# Point defects in crystals that contain strontium: gap between filled and empty levels and substitution energy

Calculated values, r2SCAN+D3(BJ) in the unnamed plane-wave code: gap between filled and empty levels and substitution energy for 9 point defects in crystals that contain strontium, one row per crystal.

```
crystal    crystal structure                      defect  gap between filled and empty levels (eV)  substitution energy (eV)
SrMoO4                I4_1/a  Ba-doped, cell of 48 atoms                                       4.2                       0.3
SrCaTi2O6              I-42m  La-doped, cell of 40 atoms                                       0.0                      -1.1
SrBi2O6                P-31m   S-doped, cell of 27 atoms                                       1.1                       1.9
SrO2                    Cmcm   Y-doped, cell of 36 atoms                                       1.6                      -1.9
SrZrO3                  Pnma  Ta-doped, cell of 40 atoms                                       0.0                       2.6
SrSiO3      cubic perovskite  Se-doped, cell of 40 atoms                                       2.9                       7.5
SrTiO3                I4/mcm   S-doped, cell of 40 atoms                                       2.0                       4.4
Sr2TiO4               I4/mmm   W-doped, cell of 63 atoms                                       0.1                       4.1
Sr2ZrHfO6               I4/m   H-doped, cell of 30 atoms                                       0.0                       6.6
```

I checked whether the gap between filled and empty levels tracks the substitution energy, and in this set it does not in any clear way. These are neutral defects, and their energies assume atoms are exchanged with the pure elements.